For 8 crystals that contain zinc, the effective electron mass, band gap and density were calculated with r2SCAN. The calculations were run in VASP, and the results are collected in the table below.

| crystal | structure | electron mass (mₑ) | band gap (eV) | density (g/cm³) |
|---|---|---|---|---|
| CaZn3F8 | Pm-3m | 0.45 | 4.560 | 4.833 |
| Zn2Al3InO8 | Cm | 0.32 | 2.785 | 5.166 |
| Zn3CdSe3S | R3m | 0.13 | 1.683 | 5.141 |
| MgZn2GaInO6 | Pm | 0.24 | 1.382 | 5.531 |
| Na4ZnAsP | R3m | 0.21 | 1.180 | 2.442 |
| ZnCd4Se5 | I-4m2 | 0.10 | 1.105 | 5.478 |
| Mg2ZnCdHg2Te6 | Pmm2 | 0.10 | 1.055 | 5.726 |
| ZnAg2GeSe2S2 | Fmm2 | 0.11 | 0.416 | 5.181 |

In general, the band gap rises with the effective electron mass, though not in every case. The tendency does not hold for ZnAg2GeSe2S2 and ZnCd4Se5: ZnAg2GeSe2S2 has the larger effective electron mass, 0.11 mₑ against 0.10 mₑ, but a smaller band gap, 0.416 eV against 1.105 eV. Such calculations do not establish that the crystals can be made. Some of them have been described only on paper.